Calculated gap between filled and empty levels and maximum atomic spin moment of 11 point defects in crystals that contain nitrogen. Method LDA, program SIESTA. Geometries come from a relaxation with r2SCAN.

| crystal | crystal structure | defect | gap between filled and empty levels (eV) | max. spin moment of an atom (μB) |
|---|---|---|---|---|
| Mg2InSbN4 | Pmn2_1 | Ag-doped, cell of 64 atoms | 0.05 | 0.25 |
| LiNO3 | R-3c | Cl-doped, cell of 30 atoms | 0.69 | 0.36 |
| MgCN2 | P6_3/mmc | Sb-doped, cell of 72 atoms | 0.16 | 0.52 |
| YInN2 | Cmmm | 6.25% C | 0.00 | 0.27 |
| Si3Ge3N8 | C2 | In-doped, cell of 28 atoms | 0.00 | 0.39 |
| ScAl2Ga3N6 | Cm | 8.33% C | 0.22 | 0.63 |
| GaN | wurtzite | Na-doped, cell of 36 atoms | 0.00 | 0.32 |
| SiGe2Sn3N8 | Pm | 6.25% C | 0.40 | 0.72 |
| SiN2 | Pa-3 | W-doped, cell of 48 atoms | 0.06 | 1.38 |
| Zr3Hf3N4O6 | Cm | Zr vacancy (site 3 of 3), cell of 31 atoms | 0.00 | 1.08 |
| Ca2NiN2 | I4/mmm | In-doped, cell of 30 atoms | 0.00 | 0.88 |

Of all entries, W-doped SiN2 has the largest maximum atomic spin moment and Ag-doped Mg2InSbN4 the smallest maximum atomic spin moment, with 1.38 μB and 0.25 μB. Gap between filled and empty levels and maximum atomic spin moment show no clear relation in this table.